Density and minimum direct gap of crystals that contain arsenic

Below are density and minimum direct gap of 11 crystals that contain arsenic. None of the values is measured. They were computed in the unnamed plane-wave code with PBEsol. Mean atomic mass is derived from the formula. It is not an output of the calculations.

```
crystal	structure	density (g/cm³)	minimum direct gap (eV)	mean atomic mass (u)
PtAs2	Pa-3	10.7	1.00	115
FeTeAs	P2_1/c	8.2	0.78	86
FeAs2	Pnnm	7.8	0.52	69
BAs	P6_422	5.7	2.13	43
GaAs	zinc blende	5.3	0.42	72
BAs	wurtzite	5.3	2.16	43
BAs	P4_2/mnm	5.0	1.08	43
GaAs	Pm-3n	4.2	0.28	72
AlAs	zinc blende	3.7	1.91	51
AlAs	wurtzite	3.7	1.72	51
BAsO4	I-4	3.6	5.06	25
```

The trend is negative. A larger minimum direct gap usually comes with a lower mean atomic mass. The trend fails for PtAs2 and GaAs (zinc blende). By minimum direct gap, PtAs2 is ahead: 1.00 eV against 0.42 eV. By mean atomic mass, the result is higher for PtAs2: 115 u against 72 u. No crystal here exceeds BAsO4 in minimum direct gap, at 5.06 eV. None falls below GaAs (Pm-3n), at 0.28 eV.